# Calculated lattice parameter a and static permittivity for crystals of space group Pm-3m that contain bromine

This brief covers 12 crystals of space group Pm-3m that contain bromine. Their lattice parameter a and static permittivity were calculated with PBEsol, run in VASP.

```
crystal    a (Å)  static relative permittivity
K4BrCl3   6.3339                          5.49
Rb4BrCl3  6.6288                          5.60
K4Br3Cl   6.4874                          5.64
Rb4Br3Cl  6.7798                          5.68
Rb4IBr3   6.9816                          5.78
Na4Br3Cl  5.8436                          7.28
Na4IBr3   6.0565                          7.64
Na3AgBr4  5.8329                          9.90
Ca3AsBr3  5.8624                         11.01
Li4BrCl3  5.1595                         14.33
Li3AgBr4  5.5345                         16.80
LiAg3Br4  5.6444                         18.73
```

The lattice parameter a and the static permittivity broadly run in opposite directions: crystals with a larger lattice parameter a generally have a lower static permittivity. Compare Rb4IBr3 with K4BrCl3: the lattice parameter a is 6.9816 Å against 6.3339 Å, so larger for Rb4IBr3, while the static permittivity of Rb4IBr3 is higher, 5.78 against 5.49. LiAg3Br4 relative to Li4BrCl3 is a further case. Its lattice parameter a is larger (5.6444 Å and 5.1595 Å respectively), whereas its static permittivity is higher (18.73 and 14.33 respectively).